# Calculated formation energy, band gap and mean nearest-neighbour distance for crystals that contain chlorine

For 10 crystals that contain chlorine, formation energy, band gap and mean nearest-neighbour distance were computed using LDA in SIESTA, and the results are collected below.

| crystal | formation energy (eV/atom) | band gap (eV) | mean nearest-neighbour distance (Å) |
|---|---|---|---|
| MgCl2 (CdI2 type) | -2.1594 | 5.4 | 2.49 |
| Cs5KCl6 (C2/m) | -2.3205 | 5.2 | 3.35 |
| Hf2BrN2Cl (R3m) | -2.3509 | 1.8 | 2.31 |
| Cu4I3Cl (P-43m) | -0.3198 | 1.3 | 2.41 |
| Ti2BrN2Cl (R3m) | -2.0271 | 0.6 | 2.20 |
| NbBiCl (R3m) | -0.6870 | 0.0 | 2.67 |
| Be2BiCl (P3m1) | 0.2294 | 0.0 | 2.28 |
| NbSbCl (R3m) | -0.7597 | 0.0 | 2.64 |
| Au4NCl (I-4m2) | 0.4830 | 0.0 | 2.17 |
| Cs2CuCl4 (I4/mmm) | -1.6934 | 0.0 | 2.66 |

The formation energy ranges from -2.3509 eV/atom for Hf2BrN2Cl to 0.4830 eV/atom for Au4NCl. Sorting by band gap puts the crystals roughly, but not strictly, in order of falling formation energy. Cu4I3Cl and Cs2CuCl4 go against this: Cu4I3Cl has the larger band gap (1.3 eV against 0.0 eV), yet its formation energy is higher, -0.3198 eV/atom against -1.6934 eV/atom.